**Computed maximum atomic spin moments for crystals of space group P4_2nm**

Listed below are the maximum atomic spin moments of 10 crystals of space group P4_2nm, as calculated with r2SCAN in VASP. The geometries come from an earlier relaxation with PBE+U. No calculation is needed for the mean atomic mass, which follows from the formula alone. Whether every crystal listed here can actually be made is not something these calculations show, and some are known only on paper.

| crystal | mean atomic mass (u) | max. spin moment of an atom (μB) |
|---|---|---|
| MnNiAgF6 | 37.28 | 4.2 |
| FeAgRhF6 | 42.29 | 3.7 |
| LiMnCuF6 | 26.60 | 3.8 |
| AlFeAgF6 | 33.85 | 3.7 |
| MnCuAgF6 | 37.82 | 4.2 |
| InNiCuF6 | 39.01 | 1.7 |
| VCrBiO6 | 45.32 | 2.8 |
| VCuAgF6 | 37.37 | 1.7 |
| LiCoPdF6 | 31.81 | 2.9 |
| LiNiRhF6 | 31.39 | 1.8 |

Of the entries, 3 contain manganese. Their mean maximum atomic spin moment is 4.1 μB, while the remaining crystals average 2.6 μB. As far as this table goes, mean atomic mass does not follow maximum atomic spin moment in any clear way.